For 12 crystals of space group P6_3mc, the effective electron mass and minimum direct gap were calculated with GLLB-SC, using GPAW 26.7.0, and are collected in the table that follows. The geometries were not optimized anew: they had been relaxed beforehand with PBEsol. It should be kept in mind that the mean atomic mass follows from the formula alone and is not a computed result.

```
crystal	mean atomic mass (u)	electron mass (mₑ)	minimum direct gap (eV)
Si2GeC3	27.5	0.470	4.48
ZnSe	72.2	0.125	2.39
CdZnS2	60.5	0.185	2.68
HfSi2C3	45.1	0.974	2.05
CdS	72.2	0.172	2.40
MgZnSe2	61.9	0.164	2.94
ZrSi2C3	30.6	0.612	1.52
TiSi2C3	23.3	0.879	2.16
MgZnTe2	86.2	0.137	2.25
MgS	28.2	0.306	6.35
NbInC2	57.9	0.472	1.83
ZrSiC2	35.8	0.534	1.85
```

The effective electron mass and the mean atomic mass tend to move in opposite directions: where the effective electron mass is larger, the mean atomic mass is mostly lower. Consider, as a counterexample, HfSi2C3 and Si2GeC3. The effective electron mass is 0.974 mₑ for HfSi2C3 and 0.470 mₑ for Si2GeC3, whereas the mean atomic mass is 45.1 u and 27.5 u, so the mean atomic mass of HfSi2C3 is higher despite its larger effective electron mass. The series TiSi2C3 0.879 mₑ, ZrSi2C3 0.612 mₑ, HfSi2C3 0.974 mₑ differs only in one element, taken from successive rows of the same group. Along it, the effective electron mass does not vary monotonically. The effective electron mass ranges from 0.125 mₑ for ZnSe to 0.974 mₑ for HfSi2C3. If we separate the 6 crystals that contain carbon from the rest, we find a mean effective electron mass of 0.657 mₑ for them and of 0.181 mₑ for the others.